The following table presents the maximum shift of a host atom, defect formation energy, outward shift of the neighbours and density of states near the Fermi level of 10 lithium vacancies, as calculated with PBEsol using GPAW 26.7.0.

<table>
<tr><th>crystal</th><th>crystal structure</th><th>defect</th><th>max. shift of a host atom (Å)</th><th>defect formation energy (eV)</th><th>mean outward shift of neighbours (Å)</th><th>DOS within 0.4 eV of the Fermi level (states/eV per atom)</th></tr>
<tr><td>LiZn</td><td>CsCl type</td><td>Li vacancy, cell of 31 atoms</td><td>0.232</td><td>0.7</td><td>-0.232</td><td>0.3</td></tr>
<tr><td>Li2Ga</td><td>Cmcm</td><td>Li vacancy (14-fold site), cell of 35 atoms</td><td>0.704</td><td>0.3</td><td>-0.135</td><td>0.3</td></tr>
<tr><td>Li3Pb</td><td>Fm-3m</td><td>Li vacancy (next to 4 Li and 4 Pb), cell of 31 atoms</td><td>0.202</td><td>0.7</td><td>-0.131</td><td>0.3</td></tr>
<tr><td>Li2GaRh</td><td>F-43m</td><td>Li vacancy (next to 4 Li and 4 Rh), cell of 31 atoms</td><td>0.121</td><td>1.2</td><td>-0.107</td><td>0.3</td></tr>
<tr><td>Li3GaIn</td><td>R3m</td><td>Li vacancy (next to 3 Ga, 4 In and 7 Li), cell of 34 atoms</td><td>0.449</td><td>0.9</td><td>-0.104</td><td>0.2</td></tr>
<tr><td>LiGa2Ir</td><td>I4/mmm</td><td>Li vacancy, +1.5% biaxial strain in the (001) plane, cell of 31 atoms</td><td>0.115</td><td>0.7</td><td>-0.047</td><td>0.4</td></tr>
<tr><td>Li2Si</td><td>R-3m</td><td>Li vacancy (13-fold site), cell of 23 atoms</td><td>0.193</td><td>0.9</td><td>-0.043</td><td>0.2</td></tr>
<tr><td>Li5Tl2</td><td>R-3m</td><td>Li vacancy (site 1 of 3), cell of 27 atoms</td><td>0.166</td><td>0.8</td><td>-0.036</td><td>0.4</td></tr>
<tr><td>Li</td><td>R-3m</td><td>Li vacancy (site 2 of 2), cell of 47 atoms</td><td>0.056</td><td>0.7</td><td>-0.025</td><td>0.5</td></tr>
<tr><td>LiFeP</td><td>P4/nmm</td><td>Li vacancy, cell of 23 atoms</td><td>0.051</td><td>1.7</td><td>-0.006</td><td>0.7</td></tr>
</table>

As a rule, though with some deviations, the crystals whose maximum shift of a host atom is larger are those whose outward shift of the neighbours is smaller. One deviation concerns the Li vacancy in Li3GaIn and the Li vacancy in Li3Pb. The maximum shift of a host atom is larger for the Li vacancy in Li3GaIn, at 0.449 Å against 0.202 Å, but the outward shift of the neighbours of the Li vacancy in Li3GaIn, -0.104 Å, is larger than that of the Li vacancy in Li3Pb, -0.131 Å. Another exception concerns the Li vacancy in Li2Si, whose maximum shift of a host atom of 0.193 Å is larger than the 0.121 Å of the Li vacancy in Li2GaRh, while its outward shift of the neighbours of -0.043 Å is nonetheless larger than the -0.107 Å of the Li vacancy in Li2GaRh. Among the crystals in the table, the Li vacancy in Li2Ga has the largest maximum shift of a host atom, at 0.704 Å, and the Li vacancy in LiFeP has the smallest maximum shift of a host atom, at 0.051 Å. Only neutral defects are considered, and the energies assume that atoms are exchanged with the pure elements.